**Crystals with the rutile structure, computed density and volume per atom**

The table lists the density and volume per atom of 17 crystals with the rutile structure, calculated with LDA in VASP 6.6.1. The mean atomic mass requires no calculation beyond the formula.

```
crystal,density (g/cm³),volume per atom (Å³),mean atomic mass (u)
MnO2,5.6,8.6,28.98
VO2,4.9,9.3,27.65
ZrH2,5.4,9.5,31.08
MgH2,1.5,9.6,8.77
MgF2,3.4,10.2,20.77
IrO2,11.9,10.4,74.74
ZnF2,5.2,11.1,34.46
LuH2,8.7,11.2,59.00
SnO2,7.0,11.9,50.24
HfO2,9.7,12.1,70.16
Mo2C,9.1,12.3,67.97
MnF2,4.2,12.4,30.98
HfN2,8.7,13.1,68.83
Zr2N,7.0,15.4,65.48
PtSe2,9.3,21.1,117.67
CaCl2,2.3,26.5,36.99
SnSe2,5.7,26.7,92.22
```

In most cases, the mean atomic mass is higher where the density is higher. MnO2 runs against this: its density is higher than that of CaCl2 (5.6 g/cm³ against 2.3 g/cm³), yet its mean atomic mass is lower (28.98 u against 36.99 u). CaCl2 has heavier atoms than MnO2 and is still less dense. Its volume per atom is 26.5 Å³, that of MnO2 8.6 Å³, and this settles it. The highest density belongs to IrO2, at 11.9 g/cm³. The lowest density belongs to MgH2, at 1.5 g/cm³. Averaged over the 3 crystals that contain fluorine, the density is 4.3 g/cm³. Averaged over the others, it is 6.9 g/cm³.